## Calculated band gaps of crystals of space group Cmcm that contain oxygen

The table lists the band gaps of 11 crystals of space group Cmcm that contain oxygen, which we calculate with PBE in VASP. We compute the mean atomic mass from the formula rather than from the simulations.

```
crystal    band gap (eV)  mean atomic mass (u)
TaNbO5             1.328                 50.55
BaSrHf2O6          3.813                 67.79
ZnPtO3             1.085                 61.69
TaPO4              0.000                 45.99
VPO4               0.000                 24.32
NaNbO3             1.778                 32.78
Ga2O3              1.217                 37.49
LaLu2NbO7          2.997                 63.07
MgTi2O4            0.000                 26.29
CaCuSO             0.000                 37.92
NbPO4              0.000                 31.31
```

- The mean band gap is 0.000 eV among the 3 crystals that contain phosphorus and 1.527 eV among the others.
- The table shows a tendency for the mean atomic mass to increase with the band gap.
- NaNbO3 departs from this tendency. Its band gap is larger than that of ZnPtO3 (1.778 eV against 1.085 eV), but its mean atomic mass is lower (32.78 u against 61.69 u).
- Ga2O3 and TaPO4 also depart from the tendency. Ga2O3 has the larger band gap of the two, at 1.217 eV against 0.000 eV, yet its mean atomic mass of 37.49 u is lower than the 45.99 u of TaPO4.